### Calculated degree of spin polarisation near the Fermi level, maximum atomic spin moment and density of states near the Fermi level for crystals that contain sulfur

The table lists degree of spin polarisation near the Fermi level, maximum atomic spin moment and density of states near the Fermi level for 16 crystals that contain sulfur. All values are calculated with PBEsol in GPAW. Before these calculations, all structures were relaxed with PBE+D3(BJ).

| crystal | degree of spin polarisation (%) | max. spin moment of an atom (μB) | DOS within 0.2 eV of the Fermi level (states/eV per atom) |
|---|---|---|---|
| FeSbS4 (P-6m2) | 36 | 1.692 | 0.5 |
| TaFeS4 (P-6m2) | 15 | 1.419 | 0.6 |
| ZrVSe2S2 (P-3m1) | 60 | 1.144 | 0.4 |
| VSnSe2S2 (P3m1) | 76 | 1.130 | 0.4 |
| Zr2VSe4S2 (C2/m) | 75 | 1.124 | 0.5 |
| VBiS4 (P-6m2) | 27 | 0.694 | 0.7 |
| VMoSe3S (P3m1) | 33 | 0.585 | 0.4 |
| V2SeS3 (P3m1) | 19 | 0.562 | 0.6 |
| VWSe2S2 (P-6m2) | 38 | 0.556 | 0.5 |
| VMoS4 (P-6m2) | 23 | 0.409 | 0.4 |
| VWS4 (P-6m2) | 23 | 0.399 | 0.4 |
| VMoSe2S2 (P3m1) | 22 | 0.395 | 0.4 |
| VNiS4 (P-6m2) | 24 | 0.260 | 0.6 |
| VCrS4 (P-6m2) | 10 | 0.215 | 0.5 |
| RuS2 (CdI2 type) | 8 | 0.202 | 1.2 |
| ReMo2S6 (P3m1) | 8 | 0.178 | 0.4 |

On the whole, the larger the maximum atomic spin moment, the higher the degree of spin polarisation near the Fermi level. Against the trend, TaFeS4 has a larger maximum atomic spin moment than VWSe2S2, 1.419 μB against 0.556 μB, while its degree of spin polarisation near the Fermi level of 15 % is lower than the 38 % of VWSe2S2.